Surface energy, work function and density of states near the Fermi level for a set of films with (10-11) faces

The table lists the surface energy, work function and density of states near the Fermi level of 8 films with (10-11) faces, calculated with PBE in Quantum ESPRESSO.

| crystal | crystal structure | film | surface energy (J/m²) | work function (eV) | DOS within 0.2 eV of the Fermi level (states/eV per atom) |
|---|---|---|---|---|---|
| AgAu4(10-11) | R-3m | 10.1 Å | 0.870 | 5.0 | 0.283 |
| Ag2Au(10-11) | CdI2 type | 4.8 Å | 0.708 | 4.9 | 0.313 |
| Pt3Te4(10-11) | R-3m | 10.3 Å | 0.697 | 4.8 | 0.529 |
| Ni3S2(10-11) | R32 | 12.2 Å | 0.663 | 4.6 | 0.535 |
| LaAl2Pb2(10-11) | P-3m1 | 10.9 Å | 0.588 | 3.7 | 0.575 |
| GeSb2Te4(10-11) | R-3m | 7.5 Å | 0.211 | 4.9 | 0.635 |
| IrRu(10-11) | R-3m | 4.7 Å | 2.683 | 5.2 | 1.603 |
| Rh(10-11) | hcp | 10.4 Å | 2.142 | 5.1 | 1.823 |

Crystals with a larger work function tend to have a higher surface energy as well, though not without exception. An exception can be seen in GeSb2Te4(10-11) and Ni3S2(10-11). With a work function of 4.9 eV against 4.6 eV, GeSb2Te4(10-11) has the larger work function, and still its surface energy is lower: 0.211 J/m² against 0.663 J/m² for Ni3S2(10-11). Of the crystals in the table, IrRu(10-11) has the largest work function (5.2 eV) and LaAl2Pb2(10-11) has the smallest work function (3.7 eV).